Calculated gap between filled and empty levels and outward shift of the neighbours of selenium vacancies

The table lists the gap between filled and empty levels and outward shift of the neighbours of 11 selenium vacancies, which we calculate with PBEsol in GPAW 26.7.0.

| crystal | crystal structure | defect | gap between filled and empty levels (eV) | mean outward shift of neighbours (Å) |
|---|---|---|---|---|
| HfSe2 | – | Se vacancy, sheet, cell of 35 atoms | 0.00 | 0.387 |
| WSe2 | – | Se vacancy, sheet, cell of 35 atoms | 1.21 | -0.050 |
| BiSb3Te2Se4 | – | Se vacancy (site 3 of 4), sheet, cell of 19 atoms | 0.44 | -0.059 |
| Al2GaInSe6 | R3 | Se vacancy (site 1 of 2), cell of 29 atoms | 0.62 | -0.060 |
| SnPb2Se3 | P2/m | Se vacancy (site 4 of 4), cell of 23 atoms | 0.00 | -0.071 |
| ZnCdSe2 | P-4m2 | Se vacancy, cell of 31 atoms | 1.30 | -0.134 |
| GaSe | – | Se vacancy, sheet, cell of 31 atoms | 1.45 | -0.191 |
| Se | P3_221 | Se vacancy, cell of 26 atoms | 0.00 | -0.215 |
| Zn2SeS | R3m | Se vacancy, cell of 27 atoms | 2.09 | -0.315 |
| CaSeO4 | I4_1/a | Se vacancy, cell of 23 atoms | 0.16 | -0.334 |
| Ge2SeS | – | Se vacancy, sheet, cell of 31 atoms | 0.81 | -0.410 |

Comparing the gap between filled and empty levels with the outward shift of the neighbours, we see no consistent pattern.